For 10 crystals that contain selenium, the elastic constant C33 and formation energy were calculated with vdW-DF-cx using SIESTA, and the results are given below.

```
crystal	C33 (GPa)	formation energy (eV/atom)
MgCdSe2 (R-3m)	112.2	-0.935
MgHgSe2 (R-3m)	106.3	-0.757
RbSr3AsSe2 (P4/mmm)	102.4	-1.441
CdHgSeS (P3m1)	86.9	-0.485
MgZnSe2 (P3m1)	85.5	-0.944
CdSn2Se2S (P3m1)	82.3	-0.589
Cd2HgSeS2 (P3m1)	81.7	-0.529
Sn2PbSe2S (P3m1)	80.0	-0.622
Sb2Se3 (R-3m)	37.1	-0.297
Ga3InTe2Se2 (P3m1)	30.6	-0.422
```

The formation energy and the elastic constant C33 tend to move in opposite directions: a higher formation energy usually goes with a lower elastic constant C33. Compared with Sn2PbSe2S, CdHgSeS has a higher formation energy (−0.485 eV/atom against −0.622 eV/atom) but a higher elastic constant C33 (86.9 GPa against 80.0 GPa), which runs against the trend.